**Point defects in crystals that contain hafnium and their calculated distance to the site's neighbours and change in volume per atom**

Calculations with PBE in Quantum ESPRESSO 7.5 supply the distance to the site's neighbours and change in volume per atom of 9 point defects in crystals that contain hafnium, and these values make up the table below.

| crystal | crystal structure | defect | mean distance to neighbours (Å) | change in volume (%) |
|---|---|---|---|---|
| Hf4Ti4Si5 | Cmmm | As-doped, cell of 26 atoms | 2.70 | 0.246 |
| Hf3Al4C6 | R-3m | 25% Sn | 2.21 | 4.753 |
| HfTiGe2O8 | Cmmm | Ta-doped, cell of 24 atoms | 2.00 | 3.218 |
| Hf2SN2 | P-3m1 | 25% C | 2.16 | 1.693 |
| ZrHf2CN | R3m | 25% B | 2.33 | 1.231 |
| ZrHf3N4 | Pm-3m | 25% C | 2.29 | 1.844 |
| Hf5Sb4 | P6_3/mcm | W-doped, cell of 36 atoms | 3.19 | -0.639 |
| HfTaNb2C4 | Cmmm | 6.25% O | 2.37 | 0.380 |
| Hf3TiC2N2 | P4mm | F-doped, cell of 32 atoms | 2.47 | 1.259 |

The distance to the site's neighbours and the change in volume per atom tend to move in opposite directions: where the distance to the site's neighbours is larger, the change in volume per atom is mostly smaller. Consider, as a counterexample, Hf3Al4C6 with 25% Sn and Ta-doped HfTiGe2O8. The distance to the site's neighbours is 2.21 Å for Hf3Al4C6 with 25% Sn and 2.00 Å for Ta-doped HfTiGe2O8, whereas the change in volume per atom is 4.753 % and 3.218 %, so the change in volume per atom of Hf3Al4C6 with 25% Sn is larger despite its larger distance to the site's neighbours.